Below are electron affinity, mean nearest-neighbour distance, band gap and surface energy of 9 films with (100) faces, calculated with PBE using GPAW.

| crystal | crystal structure | film | electron affinity (eV) | mean nearest-neighbour distance (Å) | band gap (eV) | surface energy (J/m²) |
|---|---|---|---|---|---|---|
| HfO2(100) | Pca2_1 | 10.5 Å | 2.91 | 2.02 | 4.1 | 1.3 |
| Si3C(100) | Fmm2 | 10.2 Å | 4.42 | 1.89 | 0.5 | 1.1 |
| LiBeP(100) | P4/nmm | 9.0 Å | 3.10 | 2.29 | 1.3 | 0.7 |
| In2AsP(100) | Pmn2_1 | 6.4 Å | 4.44 | 2.59 | 0.6 | 0.6 |
| AlGa2Sb3(100) | I-4m2 | 6.6 Å | 4.58 | 2.68 | 0.1 | 0.5 |
| BaClF(100) | P4/nmm | 6.6 Å | 1.27 | 2.76 | 4.7 | 0.4 |
| NaBiS2(100) | Fdd2 | 8.1 Å | 3.09 | 2.62 | 1.8 | 0.3 |
| In2SeS2(100) | C2 | 9.9 Å | 5.00 | 2.54 | 0.9 | 0.3 |
| Cd5Te2Se3(100) | Imm2 | 9.0 Å | 4.19 | 2.67 | 1.4 | 0.2 |

Where the band gap is larger, the electron affinity is mostly smaller. Compare In2SeS2(100) and Si3C(100): the band gap of In2SeS2(100) is larger (0.9 eV against 0.5 eV), while its electron affinity is larger (5.00 eV against 4.42 eV).